**Band gap, lattice parameter b and lattice parameter c across crystals of space group Pca2_1**

The following table covers 6 crystals of space group Pca2_1 and gives their band gap, lattice parameter b and lattice parameter c as calculated with PBE in Quantum ESPRESSO 7.5.

| crystal | band gap (eV) | b (Å) | c (Å) |
|---|---|---|---|
| HfO2 | 4.42 | 5.052 | 5.0838 |
| ZrO2 | 3.86 | 5.099 | 5.1285 |
| TiNbO4 | 0.00 | 5.328 | 5.6262 |
| CuSeS | 0.00 | 6.002 | 5.9955 |
| MnPBr | 0.00 | 6.072 | 5.7735 |
| GaAlN2 | 2.86 | 6.347 | 5.1403 |

Crystals with a larger band gap mostly have a smaller lattice parameter c. Splitting the table, the 3 crystals that contain oxygen give a mean lattice parameter c of 5.2795 Å, the remaining ones 5.6364 Å. At 5.9955 Å, the lattice parameter c of CuSeS is the largest in the set. HfO2 has the smallest, 5.0838 Å.